**Calculated volume per atom and density of crystals of space group P-62m that contain nitrogen**

Listed are 11 crystals of space group P-62m that contain nitrogen and their volume per atom and density. The calculations used SevenNet-l3i5 and were carried out in SevenNet. The mean atomic mass is given for reference. It is derived from the formula, not computed. Such calculations leave open whether every one of these crystals can be made. Some of them exist only on paper.

| crystal | mean atomic mass (u) | volume per atom (Å³) | density (g/cm³) |
|---|---|---|---|
| Ta4Ru2C3N3 | 83.7 | 11.03 | 12.6 |
| Ti2Ta4C3N3 | 74.8 | 10.97 | 11.3 |
| Ta5NbN6 | 90.1 | 11.59 | 12.9 |
| Cr2MoN3 | 40.3 | 8.90 | 7.5 |
| Ta4Nb2C3N3 | 82.3 | 11.34 | 12.1 |
| TaN | 97.5 | 11.57 | 14.0 |
| Ta5VN6 | 86.6 | 11.33 | 12.7 |
| Ta4V2C3N3 | 75.3 | 10.43 | 12.0 |
| Ta2NbN3 | 82.8 | 11.70 | 11.7 |
| HfTa5N6 | 97.3 | 11.81 | 13.7 |
| W6P5N | 106.0 | 13.47 | 13.1 |

- There is a broad trend in the table. A higher mean atomic mass tends to go with a larger volume per atom, though not in every case.
- Ta4Ru2C3N3 and Ta4Nb2C3N3 go against this. Although Ta4Ru2C3N3 has the higher mean atomic mass of the two (83.7 u and 82.3 u), its volume per atom of 11.03 Å³ is smaller than the 11.34 Å³ of Ta4Nb2C3N3.
- The tendency also fails for TaN and Ta2NbN3. With 97.5 u against 82.8 u, TaN has the higher mean atomic mass, but its volume per atom is smaller: 11.57 Å³ compared with 11.70 Å³ for Ta2NbN3.